## Comparison of oxygen vacancies by maximum atomic spin moment and outward shift of the neighbours

The table lists the maximum atomic spin moment and outward shift of the neighbours of 9 oxygen vacancies, calculated with PBEsol in the unnamed plane-wave code.

| crystal | crystal structure | defect | max. spin moment of an atom (μB) | mean outward shift of neighbours (Å) |
|---|---|---|---|---|
| Ga4InCu3O8 | Pmm2 | O vacancy (site 2 of 4), cell of 31 atoms | 0.01 | -0.05 |
| Th2CeO6 | Immm | O vacancy (next to 2 Ce and 2 Th), cell of 35 atoms | 0.49 | 0.14 |
| TiAlO3 | R3c | O vacancy, cell of 39 atoms | 0.63 | -0.13 |
| NbVO4 | Imm2 | O vacancy (next to 1 Nb and 2 V), cell of 23 atoms | 1.17 | 0.00 |
| HfVO4 | P2_1 | O vacancy (site 4 of 4), cell of 23 atoms | 1.20 | 0.18 |
| LiNiP2O7 | C2 | O vacancy (site 3 of 4), cell of 32 atoms | 1.49 | 0.96 |
| Mn2O3 | Ia-3 | O vacancy, cell of 39 atoms | 3.59 | -0.03 |
| FeSbO4 | Cmmm | O vacancy (next to 2 Fe and 1 Sb), cell of 23 atoms | 3.67 | -0.14 |
| Mg3MnO4 | C2/m | O vacancy (next to 5 Mg and 1 Mn), cell of 31 atoms | 4.03 | 0.00 |

The smallest maximum atomic spin moment, 0.01 μB, belongs to the O vacancy in Ga4InCu3O8, and the largest, 4.03 μB, to the O vacancy in Mg3MnO4. The outward shift of the neighbours and the maximum atomic spin moment show no clear relation in this table.